Calculated maximum shift of a host atom and defect formation energy of point defects in crystals that contain niobium

The table below lists the maximum shift of a host atom and defect formation energy of 11 point defects in crystals that contain niobium, all calculated with PBE in VASP 6.6.1.

| crystal | crystal structure | defect | max. shift of a host atom (Å) | defect formation energy (eV) |
|---|---|---|---|---|
| K2NaNb3O9 | P3m1 | Cu interstitial, cell of 31 atoms | 0.632 | 3.0 |
| TaNbC2 | R-3m | O interstitial, cell of 29 atoms | 0.330 | 1.9 |
| Ta2NbSi6 | C222 | Si-on-Ta antisite, cell of 36 atoms | 0.246 | 4.3 |
| Ba2NbSnO6 | P4/mmm | O vacancy (next to 2 Sn), cell of 29 atoms | 0.146 | 2.8 |
| Nb3Sn | Pm-3n | C interstitial, cell of 33 atoms | 0.140 | 0.9 |
| ZrNbN2 | P-6m2 | N vacancy, cell of 35 atoms | 0.075 | 2.8 |
| NbH2 | fluorite | Nb vacancy, cell of 23 atoms | 0.040 | 1.7 |
| Hf3NbN4 | Pm-3m | Hf-on-Nb antisite, cell of 32 atoms | 0.035 | -1.6 |
| NbWSi4 | C2/m | W-on-Nb antisite, cell of 36 atoms | 0.018 | 0.4 |
| TaNb5N6 | Pmm2 | Ta-on-Nb antisite (site 1 of 3), cell of 24 atoms | 0.010 | 0.0 |
| TaNbB2O8 | I-4m2 | Nb-on-Ta antisite, cell of 48 atoms | 0.003 | 0.6 |

- As a rule, though not without exceptions, the crystals whose defect formation energy is higher are also those whose maximum shift of a host atom is larger.
- Contrary to this tendency, the Nb-on-Ta antisite in TaNbB2O8 has a higher defect formation energy than the Hf-on-Nb antisite in Hf3NbN4 (0.6 eV against -1.6 eV), while its maximum shift of a host atom is smaller (0.003 Å against 0.035 Å).
- The defect formation energy is highest for the Si-on-Ta antisite in Ta2NbSi6, at 4.3 eV, and lowest for the Hf-on-Nb antisite in Hf3NbN4, at -1.6 eV.
- A mean defect formation energy of 0.4 eV is found for the 3 crystals that contain nitrogen, against 1.9 eV for all the others.

Each defect is neutral, and its energy is given relative to atoms exchanged with the pure elements.